For 9 crystals that contain oxygen we calculated the maximum atomic spin moments with LDA, using SIESTA 5.4.2. The results are collected in the table below. Structural relaxation had been performed separately, using PBEsol, before the properties were calculated. The mean atomic mass is not a calculated quantity but follows directly from the chemical formula.

| crystal | structure | mean atomic mass (u) | max. spin moment of an atom (μB) |
|---|---|---|---|
| TiIn3O6 | R3 | 48.8 | 0.00 |
| TaFePb2O6 | Pmma | 74.7 | 3.57 |
| TaVO4 | Pmn2_1 | 49.3 | 1.68 |
| MgCoPt2O4 | P2/m | 67.2 | 0.01 |
| Ba2Sr2RhIrO8 | Amm2 | 62.4 | 0.31 |
| MgNiO2 | R-3m | 28.7 | 1.49 |
| TiTaO4 | P-42_1m | 48.8 | 0.23 |
| LiNbCoO4 | P4_322 | 31.8 | 2.47 |
| LiNbCrO4 | P4_322 | 30.8 | 2.90 |

Within this set, the maximum atomic spin moment does not vary with the mean atomic mass in any systematic way. Of the crystals considered, TaFePb2O6 has the largest maximum atomic spin moment, at 3.57 μB, whereas TiIn3O6, at 0.00 μB, has the smallest.